### Crystals of three elements, computed densities

The table lists the densities of 7 crystals of three elements, calculated with PBEsol in SIESTA 5.4.2. The column of mean atomic mass comes from the chemical formula alone.

| crystal | mean atomic mass (u) | density (g/cm³) |
|---|---|---|
| Nb6PdPt (P4/mmm) | 107 | 10.6 |
| Lu2MgIn (Heusler) | 122 | 8.5 |
| CrWO6 (P4/mmm) | 41 | 5.4 |
| In3As2P (P3m1) | 88 | 5.3 |
| BaMg2O3 (Immm) | 39 | 4.9 |
| Ge2Sb2S5 (Cm) | 61 | 4.4 |
| Li8WO6 (R-3) | 22 | 4.3 |

A higher density mostly goes with a higher mean atomic mass in this table. Nb6PdPt runs against this: its density is higher than that of Lu2MgIn (10.6 g/cm³ against 8.5 g/cm³), yet its mean atomic mass is lower (107 u against 122 u). Why Lu2MgIn is less dense than Nb6PdPt despite heavier atoms: they take up more room (23.92 Å³ per atom against 16.79 Å³). Mean density: 4.9 g/cm³ for the 3 crystals that contain oxygen, 7.2 g/cm³ for the rest.